So we have 7 crystals of three elements. For each, the table shows the mean nearest-neighbour distance, effective electron mass, density and minimum direct gap, calculated with optB86b-vdW+U. The code was VASP 6.6.1.

```
crystal          mean nearest-neighbour distance (Å)  electron mass (mₑ)  density (g/cm³)  minimum direct gap (eV)
SiPb6O8 (F-43m)                                 2.02                0.43             7.82                    2.311
Mg2SeS (R3m)                                    2.48                0.23             2.70                    2.695
Zn2SeS (R3m)                                    2.34                0.16             4.89                    1.907
Cd2SeS (R3m)                                    2.58                0.07             5.12                    0.560
SiGe6O8 (F-43m)                                 1.85                0.56             4.05                    2.533
MgZnO2 (P-3m1)                                  2.09                0.33             5.51                    3.224
SiSn6O8 (F-43m)                                 1.96                0.46             5.23                    1.706
```

- Now compare the mean nearest-neighbour distance with the effective electron mass. A larger mean nearest-neighbour distance mostly comes with a smaller effective electron mass.
- But look at Mg2SeS and Zn2SeS. Mg2SeS has the larger mean nearest-neighbour distance, 2.48 Å against 2.34 Å. Yet its effective electron mass is larger: 0.23 mₑ against 0.16 mₑ.
- For the mean nearest-neighbour distance, the two ends are Cd2SeS at 2.58 Å and SiGe6O8 at 1.85 Å.
- Take SiGe6O8 1.85 Å, SiSn6O8 1.96 Å, SiPb6O8 2.02 Å. One element swaps for the next one down the group. The mean nearest-neighbour distance rises each time.